Table of Fermi velocity, mean nearest-neighbour distance and density for crystals of space group R-3m

Calculated with PBEsol in ABINIT 10.8.3, the Fermi velocity, mean nearest-neighbour distance and density of 15 crystals of space group R-3m are set out below.

| crystal | mean Fermi velocity (×10⁵ m/s) | mean nearest-neighbour distance (Å) | density (g/cm³) |
|---|---|---|---|
| WMo | 6.9 | 2.701 | 14.559 |
| LiAu | 9.9 | 2.707 | 11.028 |
| FePd | 3.9 | 2.641 | 10.160 |
| TiTaC2 | 6.8 | 2.181 | 10.027 |
| HfTi | 3.8 | 2.994 | 9.751 |
| AuSn2 | 9.6 | 2.805 | 9.722 |
| CoCu | 3.4 | 2.465 | 9.313 |
| FeNi | 3.5 | 2.476 | 8.797 |
| LuY | 3.3 | 3.445 | 7.564 |
| ScGaSb2 | 5.9 | 2.878 | 6.210 |
| AlCu | 9.3 | 2.577 | 5.667 |
| ScGaAs2 | 5.1 | 2.674 | 5.632 |
| SiSn | 4.5 | 2.540 | 4.565 |
| ScGaP2 | 5.1 | 2.575 | 4.187 |
| Li | 7.7 | 3.047 | 0.569 |

In this table the Fermi velocity and the density show no clear relation.